**Density, volume per atom and effective hole mass of crystals of space group Pmn2_1**

The 9 crystals of space group Pmn2_1 in the table below were treated with rev-vdW-DF2 in CP2K, and their calculated density, volume per atom and effective hole mass are listed. Mean atomic masses were computed from the chemical formulae and do not depend on the calculations.

```
crystal,mean atomic mass (u),density (g/cm³),volume per atom (Å³),hole mass (mₑ)
SrSiS2F2,36.30,2.986,20.186,2.730
SiSnS2F2,41.49,3.301,20.869,1.181
Zn3MoN4,43.51,5.813,12.431,1.506
Zn3WN4,54.50,7.266,12.456,1.408
Ge2SeS,64.07,4.662,22.819,0.325
Ga2AsBr,73.57,4.173,29.277,1.111
GeSnSe2,87.32,5.423,26.740,0.243
GeSnTeSe,99.48,5.569,29.660,0.194
Bi2Se2IBr,130.45,6.661,32.523,0.869
```

Crystals with a higher mean atomic mass generally have a smaller effective hole mass. This tendency is not without exceptions. Bi2Se2IBr has a higher mean atomic mass than GeSnSe2 (130.45 u against 87.32 u), yet its effective hole mass is larger (0.869 mₑ against 0.243 mₑ). Values of the effective hole mass range from 0.194 mₑ for GeSnTeSe to 2.730 mₑ for SrSiS2F2.